The table below gives the change in volume per atom, distance to the site's neighbours and substitution energy of 11 point defects in crystals that contain silicon. All values were obtained from MACE-MPA-0 calculations carried out in MACE 0.3.16.

```
crystal	crystal structure	defect	change in volume (%)	mean distance to neighbours (Å)	substitution energy (eV)
NiSi2	fluorite	Pb-doped, cell of 48 atoms	4.35	2.7697	5.5
NiRuSi4	P4/mmm	Ag-doped, cell of 24 atoms	1.97	2.6275	2.6
CoSi	CsCl type	Ru-doped, cell of 32 atoms	1.67	2.4546	0.1
Si4Ge	R3m	Al-doped, cell of 30 atoms	1.11	2.4609	0.5
ZrSiC2	P6_3mc	Lu-doped, +1% biaxial strain in the (0001) plane, cell of 32 atoms	0.82	2.2986	0.2
TaSiC2	P3m1	Sc-doped, cell of 48 atoms	0.62	2.1985	-0.5
Si3GeO8	Immm	Al-doped, cell of 36 atoms	0.56	1.8892	0.0
TiSi2	Fddd	W-doped, cell of 36 atoms	-0.36	2.6700	0.5
Ni4Si3Ge	R3	Fe-doped, cell of 32 atoms	-0.57	2.5734	-0.3
HfPtSi	Pnma	Ta-doped, cell of 24 atoms	-1.00	3.0226	1.1
SiGeO4	P-42_1m	Al-doped, cell of 24 atoms	-1.03	1.8993	-2.5
```

At 5.5 eV, the substitution energy of Pb-doped NiSi2 is the highest in the set. The lowest value, -2.5 eV, belongs to Al-doped SiGeO4. In general, the distance to the site's neighbours tends to be larger where the substitution energy is higher.

This tendency is not without exceptions. Lu-doped ZrSiC2 has a higher substitution energy than Fe-doped Ni4Si3Ge (0.2 eV against -0.3 eV), yet its distance to the site's neighbours is smaller (2.2986 Å against 2.5734 Å). The mean substitution energy is 2.6 eV for the 3 crystals that contain nickel and -0.1 eV for those that do not. The defects are neutral, and their energies are for atoms exchanged with the pure elements.